Below are the formation energy and lattice parameter b of 11 crystals of space group Fmm2 that contain copper. All values were calculated with MACE-MPA-0 using MACE.

| crystal | formation energy (eV/atom) | b (Å) |
|---|---|---|
| Ti2AlNiCu12 | -0.060 | 10.466 |
| Al3Cu2Ru | -0.188 | 8.550 |
| Al8CoNiCu4Pt2 | -0.488 | 8.146 |
| CdCu2SnSe2S2 | -0.398 | 8.138 |
| CoCu2SnS4 | -0.314 | 7.652 |
| Al3Cu2Ir | -0.255 | 8.546 |
| Al3Cu2Pt | -0.329 | 8.621 |
| Al3InCu2 | -0.062 | 8.868 |
| Rb2Ti2Cu2P3N | -0.576 | 8.199 |
| Cu2HgSnSe2S2 | -0.291 | 8.157 |
| Rb2Ti2Cu2PN3 | -0.546 | 7.486 |

Lattice parameter b ranges from 7.486 Å for Rb2Ti2Cu2PN3 to 10.466 Å for Ti2AlNiCu12. In most cases, the crystals whose formation energy is higher also have a larger lattice parameter b. Not every pair follows this. For CoCu2SnS4, the formation energy is higher than for Rb2Ti2Cu2P3N (-0.314 eV/atom against -0.576 eV/atom), but the lattice parameter b is smaller (7.652 Å against 8.199 Å). A further exception is Al3Cu2Ir: its formation energy of -0.255 eV/atom is higher than the -0.329 eV/atom of Al3Cu2Pt, yet its lattice parameter b, 8.546 Å, is smaller than that of Al3Cu2Pt (8.621 Å).